Using VASP and PBEsol, we obtained the outward shift of the neighbours, maximum shift of a host atom, defect formation energy and density of states near the Fermi level of 11 nitrogen vacancies in crystals that contain nitrogen, listed in the table that follows.

```
crystal    crystal structure                                               defect  mean outward shift of neighbours (Å)  max. shift of a host atom (Å)  defect formation energy (eV)  DOS within 0.4 eV of the Fermi level (states/eV per atom)
WMoN2                  P-6m2           N vacancy (next to 6 Mo), cell of 31 atoms                                 −0.01                           0.11                          0.57                                                        0.5
WMo3N4                 P-6m2           N vacancy (next to 6 Mo), cell of 31 atoms                                  0.00                           0.06                          1.77                                                        0.4
Ta2W2MoN5               P3m1            N vacancy (site 4 of 5), cell of 39 atoms                                 −0.01                           0.12                          2.02                                                        0.4
ZrHf4CN4                 R3m            N vacancy (site 1 of 4), cell of 29 atoms                                  0.06                           0.08                          3.52                                                        0.3
TaNb2N3                P-62m                          N vacancy, cell of 35 atoms                                  0.01                           0.02                          4.92                                                        0.2
Hf2TiN3               I4/mmm  N vacancy (next to 5 Hf and 1 Ti), cell of 29 atoms                                  0.04                           0.07                          3.68                                                        0.4
Nb3MoN4                P-6m2           N vacancy (next to 6 Nb), cell of 31 atoms                                 −0.01                           0.04                          3.11                                                        0.4
Ti2Mo2CN               I-4m2                          N vacancy, cell of 29 atoms                                 −0.01                           0.05                          3.45                                                        0.7
ZrHfTiN3                Imm2            N vacancy (site 3 of 3), cell of 29 atoms                                  0.07                           0.11                          3.31                                                        0.4
Hf4C3N                 Pm-3m                          N vacancy, cell of 31 atoms                                  0.08                           0.08                          4.15                                                        0.2
Ti4C3N                 Pm-3m                          N vacancy, cell of 31 atoms                                  0.10                           0.10                          3.20                                                        0.3
```

Splitting the table, we find a mean outward shift of the neighbours of −0.01 Å for the 5 crystals that contain molybdenum and of 0.06 Å for all others. Crystals with a larger outward shift of the neighbours mostly show a lower density of states near the Fermi level, although not every pair need follow this. Compare the N vacancy in ZrHfTiN3 and the N vacancy in TaNb2N3. The N vacancy in ZrHfTiN3 has the larger outward shift of the neighbours, 0.07 Å against 0.01 Å, yet the density of states near the Fermi level of the N vacancy in ZrHfTiN3, at 0.4 states/eV per atom, is higher than the 0.2 states/eV per atom of the N vacancy in TaNb2N3.

The defects considered here are neutral. Their energies are given for atoms exchanged with the pure elements.